**Defect formation energy and density of states near the Fermi level for lanthanum vacancies**

Listed: defect formation energy and density of states near the Fermi level of 14 lanthanum vacancies. All values were calculated with r2SCAN in VASP.

```
crystal	crystal structure	defect	defect formation energy (eV)	DOS within 0.4 eV of the Fermi level (states/eV per atom)
LaScPd6	P4/mmm	La vacancy, cell of 31 atoms	4.785	0.614
LaIr3Ge2	P6/mmm	La vacancy, cell of 35 atoms	4.668	0.382
LaYAl6	P-6m2	La vacancy, cell of 47 atoms	3.834	0.359
LaSi2	I4_1/amd	La vacancy, cell of 29 atoms	3.780	0.407
LaCo2B2	I4/mmm	La vacancy, cell of 24 atoms	3.642	0.389
La2Ni2Sn	P4/mbm	La vacancy, cell of 29 atoms	3.469	0.687
LaMgGa	P-62m	La vacancy, cell of 26 atoms	3.219	0.493
La2Al2I	P6_3/mmc	La vacancy, cell of 29 atoms	2.802	0.458
LaRh3B2	P6/mmm	La vacancy, cell of 35 atoms	2.630	0.389
Th3LaZn2	Fmm2	La vacancy, cell of 23 atoms	2.478	1.146
LaMg2	cubic Laves	La vacancy, cell of 23 atoms	2.163	0.944
La8Pt5Ir	I-4	La vacancy (next to 3 Pt), cell of 27 atoms	2.079	0.734
La4Mg3Zn	Im-3m	La vacancy, cell of 31 atoms	2.052	0.989
La	fcc	La vacancy, cell of 35 atoms	1.438	1.576
```

Density of states near the Fermi level: maximum for the La vacancy in La (1.576 states/eV per atom), minimum for the La vacancy in LaYAl6 (0.359 states/eV per atom). Where the defect formation energy is higher, the density of states near the Fermi level is mostly lower. The La vacancy in LaScPd6 and the La vacancy in LaRh3B2 run against this. The La vacancy in LaScPd6 has the higher defect formation energy (4.785 eV against 2.630 eV), but its density of states near the Fermi level, 0.614 states/eV per atom, is higher than the 0.389 states/eV per atom of the La vacancy in LaRh3B2. The defects are neutral, and their energies are for atoms exchanged with the pure elements.